## Results for crystals that contain silicon: volume per atom and density

The following table covers 18 crystals that contain silicon. It shows their calculated volume per atom and density, obtained with PBE in the unnamed plane-wave code. Unlike the other columns, the mean atomic mass was not computed. It is simply read off from the formula.

\begin{tabular}{lrrr}
\hline
crystal & volume per atom (Å³) & density (g/cm³) & mean atomic mass (u) \\
\hline
SiC4 (P-3m1) & 14.1 & 1.8 & 15 \\
CaSi2S2 (P4\_2/nmc) & 24.6 & 2.2 & 32 \\
Al3Si2F (I4/mmm) & 19.6 & 2.2 & 26 \\
Be2Si (I4\_1/amd) & 11.2 & 2.3 & 15 \\
GaSi3S2 (P6/mmm) & 23.7 & 2.5 & 36 \\
SiBN2 (Pna2\_1) & 10.0 & 2.8 & 17 \\
Si3B2 (P6/mmm) & 12.4 & 2.8 & 21 \\
Ti2Si3 (P-3m1) & 16.3 & 3.7 & 36 \\
Lu2SiBr2 (P4mm) & 43.1 & 4.1 & 108 \\
Y3Si5 (P-62m) & 19.7 & 4.3 & 51 \\
Si2Sn5 (I4/mmm) & 35.8 & 4.3 & 93 \\
Y2Si (cubic Laves) & 26.2 & 4.3 & 69 \\
Si2Sn (F-43m) & 22.0 & 4.4 & 58 \\
KSi2Sb3 (P6/mmm) & 26.8 & 4.8 & 77 \\
SiSe3 (Cu3Au type) & 20.1 & 5.5 & 66 \\
Si2Sn3 (P6\_3/mmc) & 24.5 & 5.6 & 82 \\
HfSi3B2 (P6/mmm) & 11.7 & 6.7 & 47 \\
HfSi2 (Imma) & 16.2 & 8.0 & 78 \\
\hline
\end{tabular}

Compare the columns for volume per atom and mean atomic mass. Where the volume per atom is larger, the mean atomic mass is mostly higher too. Not every pair fits. Compare CaSi2S2 (volume per atom 24.6 Å³, mean atomic mass 32 u) with HfSi2 (volume per atom 16.2 Å³, mean atomic mass 78 u). The volume per atom is larger for CaSi2S2, and yet the mean atomic mass is lower. Likewise, compare Al3Si2F with HfSi3B2. The volume per atom is larger for Al3Si2F, at 19.6 Å³ rather than 11.7 Å³. The mean atomic mass does not follow this order. It is lower for Al3Si2F, 26 u against 47 u. Compare Ti2Si3 with HfSi2. With a volume per atom of 16.3 Å³ and 16.2 Å³, the two are close. With a mean atomic mass of 36 u and 78 u, they are not. It helps to look at a subset. Among the crystals, 3 contain boron. Their mean volume per atom is 11.4 Å³, against 22.9 Å³ for the remaining ones. For the volume per atom, the two ends of the range are Lu2SiBr2 and SiBN2. Lu2SiBr2 sits at the top with 43.1 Å³, and SiBN2 sits at the bottom with 10.0 Å³.